Each row gives one of 7 point defects in crystals that contain silicon. The columns hold the gap between filled and empty levels and maximum atomic spin moment, as calculated with HSE06 in VASP.

| crystal | crystal structure | defect | gap between filled and empty levels (eV) | max. spin moment of an atom (μB) |
|---|---|---|---|---|
| BaSi2 | Pnma | Na-doped, cell of 24 atoms | 0.4 | 0.1 |
| Si5SnN8 | Pm | N vacancy (site 4 of 8), cell of 27 atoms | 0.7 | 0.2 |
| Si3Sn3N8 | C2 | N vacancy (site 3 of 4), cell of 27 atoms | 1.0 | 0.2 |
| Si3N4 | P31c | Ag-doped, cell of 56 atoms | 1.3 | 0.3 |
| SiC | zinc blende | V-doped, cell of 54 atoms | 1.4 | 1.0 |
| Si5GeN8 | I-4 | N interstitial, cell of 29 atoms | 2.0 | 0.4 |
| SiO2 | C2/c | 8.33% Br | 2.5 | 0.3 |

SiO2 with 8.33% Br has the largest gap between filled and empty levels in the table, at 2.5 eV. Na-doped BaSi2 has the smallest, at 0.4 eV. In this table, the gap between filled and empty levels tends to be larger where the maximum atomic spin moment is larger. Compare V-doped SiC with SiO2 with 8.33% Br. The maximum atomic spin moment of V-doped SiC is larger, at 1.0 μB versus 0.3 μB. Its gap between filled and empty levels, at 1.4 eV versus 2.5 eV, is smaller all the same.